Formation energy and lattice parameter b for a set of crystals of space group P-1 that contain sulfur

The formation energy and lattice parameter b of 13 crystals of space group P-1 that contain sulfur were computed with UPET, using PET-OMat-S+D3(BJ), and are shown in the following table.

| crystal | formation energy (eV/atom) | b (Å) |
|---|---|---|
| MnS2 | -0.69 | 6.1792 |
| MnReS4 | -0.64 | 6.1985 |
| Sn3Se2S4 | -0.49 | 6.4528 |
| NbSeSBr2 | -0.98 | 6.6173 |
| ZrHf2PtS8 | -1.32 | 6.7050 |
| Bi4Sb2Te3Se4S2 | -0.28 | 7.2389 |
| ZrHfS4 | -1.69 | 7.2466 |
| Bi6Te3Se4S2 | -0.32 | 7.2973 |
| Sb2As2Te3SeS2 | -0.14 | 8.0763 |
| H2C9S2Br2N2 | 0.08 | 8.0773 |
| Sb4As4Te6Se5S | -0.13 | 8.1204 |
| H2C9S2I2N2 | 0.12 | 8.1663 |
| As2Se3S11 | 0.15 | 9.5961 |

Crystals with a larger lattice parameter b mostly have a higher formation energy as well. One exception is ZrHfS4. Its lattice parameter b is larger than that of MnReS4 (7.2466 Å against 6.1985 Å), and still its formation energy, at -1.69 eV/atom, is lower than that of MnReS4, at -0.64 eV/atom. Another such case is ZrHf2PtS8 compared with MnS2. The lattice parameter b of ZrHf2PtS8, 6.7050 Å, is larger than the 6.1792 Å found for MnS2, yet the formation energy of ZrHf2PtS8 (-1.32 eV/atom) is lower than that of MnS2 (-0.69 eV/atom).